# The density, volume per atom and transverse speed of sound of crystals of space group P4/mmm

For 19 crystals of space group P4/mmm, we calculated the density, volume per atom and transverse speed of sound with PET-MAD-S 1.6, using UPET. The results are collected in the table below.

| crystal | density (g/cm³) | volume per atom (Å³) | transverse speed of sound (km/s) |
|---|---|---|---|
| Ba2SbI | 4.923 | 44.1 | 1.8 |
| Sn2TeSe | 6.131 | 30.1 | 1.9 |
| CsHg4As3 | 8.328 | 28.9 | 1.1 |
| Pb2SeS | 7.745 | 28.2 | 1.8 |
| CaSnSe2 | 4.899 | 26.8 | 2.4 |
| Li3TlTeSe2 | 4.544 | 26.7 | 2.0 |
| ZrAl | 5.108 | 19.2 | 3.3 |
| HfAl | 9.266 | 18.4 | 2.6 |
| Al4CuPt | 6.089 | 16.7 | 2.8 |
| TiAl | 3.861 | 16.1 | 4.3 |
| CuGePF | 5.201 | 14.9 | 2.9 |
| CuPt2W | 18.302 | 14.5 | 2.5 |
| Al2CuIr | 9.714 | 13.2 | 2.9 |
| Li2ClF | 2.203 | 12.9 | 3.7 |
| TaNbB2 | 9.981 | 12.3 | 3.8 |
| ZrHfN2 | 10.394 | 11.9 | 3.5 |
| HfNbC2 | 10.434 | 11.8 | 4.1 |
| TiInN2 | 7.097 | 11.2 | 4.1 |
| NbVC2 | 6.763 | 10.3 | 4.8 |

Broadly, where the volume per atom is larger, the transverse speed of sound is lower. The trend does not hold for ZrAl and CuPt2W. Although the volume per atom of ZrAl is larger (19.2 Å³ versus 14.5 Å³), its transverse speed of sound (3.3 km/s) is higher than that of CuPt2W (2.5 km/s). TiAl and ZrHfN2 form a further exception. At 16.1 Å³, TiAl has a larger volume per atom than ZrHfN2, which reaches 11.9 Å³. Its transverse speed of sound, however, is higher than that of ZrHfN2, with 4.3 km/s against 3.5 km/s. At the top end of the transverse speed of sound values sits NbVC2 with 4.8 km/s. At the bottom end is CsHg4As3 with 1.1 km/s.